**Crystals of space group P-3m1 compared by volume per atom and maximum atomic spin moment**

We calculated the volume per atom and maximum atomic spin moment of 9 crystals of space group P-3m1 with PBE+U, using VASP, and list them in the table. The mean atomic mass needs no calculation of the crystal, since it follows from the formula alone.

| crystal | mean atomic mass (u) | volume per atom (Å³) | max. spin moment of an atom (μB) |
|---|---|---|---|
| Sr2Eu3Ge10 | 90.49 | 25.50 | 6.75 |
| Gd2Co5Si8 | 55.59 | 14.22 | 6.90 |
| Sr3Ta2MnO9 | 54.91 | 13.69 | 4.58 |
| Gd2Fe5Si8 | 54.56 | 14.28 | 6.91 |
| Cs2FeAgF6 | 54.35 | 18.93 | 4.40 |
| Ba5V3Fe2O14 | 48.96 | 14.84 | 4.14 |
| Sr3TiV2O9 | 37.11 | 12.54 | 1.78 |
| Ti2CrCu6F18 | 32.26 | 13.21 | 2.96 |
| Na2CoO2F | 25.98 | 10.35 | 0.00 |

Of the crystals in the table, Gd2Fe5Si8 has the largest maximum atomic spin moment, at 6.91 μB, while Na2CoO2F has the smallest, at 0.00 μB. On the whole, the mean atomic mass is higher where the maximum atomic spin moment is larger, although the rule is not strict. One exception is Gd2Fe5Si8, which has a larger maximum atomic spin moment than Sr2Eu3Ge10 (6.91 μB against 6.75 μB) but a lower mean atomic mass (54.56 u against 90.49 u). A mean maximum atomic spin moment of 2.62 μB belongs to the 4 crystals that contain oxygen, and one of 5.58 μB to all the others.